Data set: volume per atom and density of crystals of three elements

We calculate the volume per atom and density of 13 crystals of three elements with TPSS, running VASP 6.6.1, and collect the results in this table. The formula alone fixes the mean atomic mass, so this column is not a calculated result.

| crystal | structure | volume per atom (Å³) | mean atomic mass (u) | density (g/cm³) |
|---|---|---|---|---|
| CaPbBi2 | P4/mmm | 30.592 | 166 | 9.0 |
| InPdSn2 | P-3m1 | 24.211 | 115 | 7.9 |
| La2SbP | P4/mmm | 31.374 | 108 | 5.7 |
| TiPtGe | half-Heusler | 17.657 | 105 | 9.9 |
| In2SbN | P-4m2 | 24.366 | 91 | 6.2 |
| SrLiSn | P6_3/mmc | 28.627 | 71 | 4.1 |
| GeSnS2 | Cm | 22.660 | 64 | 4.7 |
| GaIn2N3 | I4/mmm | 11.925 | 57 | 7.9 |
| Zr2CN | P-3m1 | 12.606 | 52 | 6.9 |
| Mg6SiGe2 | Immm | 21.759 | 35 | 2.7 |
| Al10CoMo | R-3 | 14.870 | 35 | 4.0 |
| YSc6N7 | C2/m | 11.946 | 33 | 4.5 |
| ScAlN2 | R-3m | 9.956 | 25 | 4.2 |

The mean atomic mass and the volume per atom tend to rise together: a higher mean atomic mass usually comes with a larger volume per atom. Compare GaIn2N3 with Mg6SiGe2: GaIn2N3 has a higher mean atomic mass (57 u against 35 u), and still its volume per atom is smaller (11.925 Å³ against 21.759 Å³).